Volume per atom and formation energy for a set of crystals that contain germanium: calculated values

This section reports calculated volume per atom and formation energy for 9 crystals that contain germanium. All values were obtained with PBEsol as implemented in SIESTA.

```
crystal     structure  volume per atom (Å³)  formation energy (eV/atom)
LiLaGeP2         Pmmm                  19.2                       -0.78
Pd6SiGe2          P-6                  14.5                       -0.62
Ag2GePbS4        C2/m                  19.6                       -0.27
Ta4Si3Ge         Pmmm                  15.7                       -0.25
GeSb2Te4         R-3m                  29.5                       -0.01
SiGe7            P3m1                  23.0                        0.02
TaW3Si3Ge        Pmm2                  15.0                        0.03
Si4Ge3Sn3        Imm2                  25.3                        0.10
NbSi6Ge2C5        R3m                  13.4                        0.13
```

The highest formation energy in the table belongs to NbSi6Ge2C5 (0.13 eV/atom), the lowest to LiLaGeP2 (-0.78 eV/atom). Sorting the crystals by volume per atom does not bring out any consistent trend in the formation energy.